Band gap, density and volume per atom for crystals with the rock-salt structure

Calculated values (PBEsol, VASP) of the band gap, density and volume per atom are tabulated for 10 crystals with the rock-salt structure. The mean atomic mass requires no calculation beyond the formula.

| crystal | band gap (eV) | density (g/cm³) | mean atomic mass (u) | volume per atom (Å³) |
|---|---|---|---|---|
| CsBr | 4.3 | 3.8 | 106 | 46.4 |
| BaTe | 1.4 | 5.2 | 132 | 42.3 |
| RbBr | 4.2 | 3.4 | 83 | 40.2 |
| KBr | 4.3 | 2.8 | 60 | 35.3 |
| MgTe | 0.4 | 4.9 | 76 | 25.8 |
| BiS | 0.0 | 8.0 | 121 | 25.1 |
| SnS | 0.7 | 5.3 | 75 | 23.7 |
| InAs | 0.0 | 7.0 | 95 | 22.6 |
| PdSb | 0.0 | 9.3 | 114 | 20.4 |
| MnS | 0.0 | 4.8 | 43 | 15.1 |

Crystals with a larger band gap mostly have a larger volume per atom as well. An exception is KBr: its band gap is larger than that of BaTe (4.3 eV against 1.4 eV), yet its volume per atom is smaller (35.3 Å³ against 42.3 Å³). With only one element changing down its group, the band gap still shows no consistent direction: KBr 4.3 eV, RbBr 4.2 eV, CsBr 4.3 eV.